Volume per atom and minimum direct gap of crystals of space group R3m, calculated values

For 9 crystals of space group R3m, the volume per atom and minimum direct gap given below were calculated at the r2SCAN+D3(BJ) level using VASP. Unlike the other columns, the mean atomic mass is determined by the formula alone.

```
crystal    mean atomic mass (u)  volume per atom (Å³)  minimum direct gap (eV)
BiSbTe2Se                 133.0                  31.8                    0.347
Al3In2Sb5                  91.9                  31.2                    1.089
GaTlTeSe                  120.2                  30.1                    0.286
AlIn3As4                   83.9                  26.6                    0.593
Mg2PBr                     39.9                  26.6                    0.837
InS                        73.4                  26.4                    1.264
SeCO                       35.7                  22.7                    4.425
WMo3Se4S4                  76.3                  19.1                    1.607
GaBAs2                     57.6                  17.9                    0.651
```

Volume per atom and mean atomic mass broadly go together in this set, with a larger volume per atom usually matched by a higher mean atomic mass. Mg2PBr and WMo3Se4S4 run against this tendency. The volume per atom of Mg2PBr is larger (26.6 Å³ against 19.1 Å³), yet its mean atomic mass is lower (39.9 u against 76.3 u). Of all entries, the volume per atom is largest for BiSbTe2Se, at 31.8 Å³, and smallest for GaBAs2, at 17.9 Å³. Calculations of this kind do not establish whether all of these crystals can be made, and some of them exist only on paper.